Calculations with PET-OMat-S, performed in UPET, provide the density, elastic constant C44 and volume per atom of the 9 crystals that contain titanium tabulated below.

```
crystal               density (g/cm³)  C44 (GPa)  volume per atom (Å³)
ZrTi2N3 (I4/mmm)                 5.97      113.8                 10.61
TiAlNi2 (Heusler)                6.26       95.9                 12.75
Ti2VSi5Ge (I4mm)                 4.68      143.4                 14.19
TiCrAlC (P6_3mc)                 4.63      121.6                 12.46
Ti2Nb3Ge3 (P6_3/mcm)             7.49       27.3                 16.42
TiCuIrW (P4mm)                  13.85       99.1                 14.61
Ti2AlRh (P4/mmm)                 5.99       52.4                 15.63
TiW5N6 (P-31m)                  14.38      289.4                 10.11
TiNbN (P3m1)                     6.50       62.5                 13.17
```

Ordering the crystals by volume per atom shows that the elastic constant C44 mostly runs the other way. Those with a larger volume per atom usually have a lower elastic constant C44. Against this tendency, Ti2VSi5Ge has a larger volume per atom than ZrTi2N3 (14.19 Å³ and 10.61 Å³) but a higher elastic constant C44 (143.4 GPa and 113.8 GPa). The 3 crystals that contain nitrogen have a mean elastic constant C44 of 155.2 GPa, compared with 90.0 GPa for the remaining ones.

The results say nothing about whether every crystal listed can be produced. Some of them are known only from calculations.